Computed outward shift of the neighbours and defect formation energy in point defects in crystals that contain antimony

Calculations with WC in SIESTA give the outward shift of the neighbours and defect formation energy of the 6 point defects in crystals that contain antimony listed here.

| crystal | crystal structure | defect | mean outward shift of neighbours (Å) | defect formation energy (eV) |
|---|---|---|---|---|
| In4SbAs2P | R3m | P-on-Sb antisite, cell of 32 atoms | -0.18 | -0.4 |
| Sb2Se3 | – | Se vacancy (site 2 of 3), sheet, cell of 29 atoms | -0.12 | 1.4 |
| Bi3Sb5 | R3m | Sb-on-Bi antisite, cell of 32 atoms | -0.07 | 0.0 |
| BiSb3Te3S3 | – | S-on-Te antisite (site 1 of 3), sheet, cell of 20 atoms | -0.04 | -0.2 |
| Li3Sb | P6_3/mmc | Li-on-Sb antisite, cell of 24 atoms | 0.06 | 4.8 |
| Sr2SbCl | P3m1 | Sr vacancy (6-fold site), cell of 35 atoms | 0.57 | 4.3 |

Of the crystals in the table, the Li-on-Sb antisite in Li3Sb has the highest defect formation energy at 4.8 eV, and the P-on-Sb antisite in In4SbAs2P has the lowest, at -0.4 eV. Crystals with a larger outward shift of the neighbours tend to have a higher defect formation energy as well. The trend does not hold everywhere. Compared with the Se vacancy in Sb2Se3, the S-on-Te antisite in BiSb3Te3S3 has a larger outward shift of the neighbours (-0.04 Å against -0.12 Å), but its defect formation energy is lower (-0.2 eV against 1.4 eV). The energies assume neutral defects and take the pure elements as the source and sink of the exchanged atoms.